The values in the table were obtained from vdW-DF-cx calculations in VASP 6.6.1 and cover the effective electron masses of 8 crystals of 5 elements. Before these calculations, the structures were relaxed with PBE. Unlike the other columns, the mean atomic mass did not come from the calculations. It followed directly from the formula.

```
crystal         structure  electron mass (mₑ)  mean atomic mass (u)
KPbCO3F             P-6m2                0.63                    46
Hf3Si2Ge2SnO16       Pmm2                0.37                    46
HfSi2Ge2Sn3O16       Pmm2                0.26                    41
KSrCO3F             P-6m2                0.62                    29
KCdCO3F             P-6m2                0.41                    33
KCaCO3F             P-6m2                0.62                    23
ScAlGaInO6             R3                0.35                    35
NaLiTaNbO6             R3                1.19                    40
```

NaLiTaNbO6 gave the largest effective electron mass of all the crystals listed (1.19 mₑ), and HfSi2Ge2Sn3O16 gave the smallest effective electron mass (0.26 mₑ). No clear connection between the effective electron mass and the mean atomic mass was found in this set. KPbCO3F and KSrCO3F had nearly the same effective electron mass (0.63 mₑ and 0.62 mₑ) but a clearly different mean atomic mass: 46 u against 29 u.